The table lists the defect formation energy, maximum shift of a host atom and outward shift of the neighbours of 12 point defects in crystals that contain tantalum. We calculate all values with PBEsol in VASP.

| crystal | crystal structure | defect | defect formation energy (eV) | max. shift of a host atom (Å) | mean outward shift of neighbours (Å) |
|---|---|---|---|---|---|
| ZrTaC2 | R-3m | Zr-on-Ta antisite, cell of 28 atoms | -0.36 | 0.05 | 0.0 |
| Ta3Nb | Fm-3m | Nb-on-Ta antisite (next to 4 Nb and 4 Ta), cell of 32 atoms | -0.03 | 0.02 | 0.0 |
| TaFe2 | cubic Laves | Ta-on-Fe antisite, cell of 24 atoms | 1.71 | 0.08 | 0.1 |
| Ta2Si | I4/mcm | Si vacancy, cell of 23 atoms | 1.82 | 0.07 | -0.1 |
| TaNiSi | half-Heusler | Si-on-Ni antisite, cell of 24 atoms | 2.35 | 0.03 | 0.0 |
| TiTa3Nb2N6 | Amm2 | Nb vacancy (site 1 of 2), cell of 23 atoms | 2.80 | 0.07 | 0.1 |
| Ta2VC3 | I4/mmm | Ta vacancy, cell of 29 atoms | 4.97 | 0.15 | 0.0 |
| YTaO4 | P2/c | Ta-on-Y antisite, cell of 24 atoms | 5.75 | 0.31 | -0.2 |
| Ba2TiTaO6 | P4/mmm | O vacancy (next to 2 Ta), cell of 29 atoms | 6.75 | 0.04 | 0.0 |
| Ta2Cd2O7 | Fd-3m | Ta vacancy, cell of 43 atoms | 17.81 | 0.79 | 0.4 |
| K2TaNbO6 | Fm-3m | Ta vacancy, cell of 39 atoms | 17.84 | 0.12 | 0.1 |
| LiTaGeO5 | C2/c | Ta vacancy, cell of 31 atoms | 19.26 | 0.54 | 0.1 |

A higher defect formation energy mostly goes with a larger maximum shift of a host atom in this set. The trend does not hold for the O vacancy in Ba2TiTaO6 and the Ta-on-Fe antisite in TaFe2. Although the defect formation energy of the O vacancy in Ba2TiTaO6 is higher (6.75 eV against 1.71 eV), its maximum shift of a host atom is smaller (0.04 Å against 0.08 Å). The maximum shift of a host atom separates the Ta vacancy in Ta2Cd2O7 (0.79 Å) from the Ta vacancy in K2TaNbO6 (0.12 Å), even though their defect formation energy nearly matches (17.81 eV and 17.84 eV). Of all entries, the Ta vacancy in Ta2Cd2O7 shows the largest maximum shift of a host atom, at 0.79 Å, while the Nb-on-Ta antisite in Ta3Nb shows the smallest maximum shift of a host atom, at 0.02 Å. The defects carry no charge, and we compute their energies with the pure elements as the reservoir for exchanged atoms.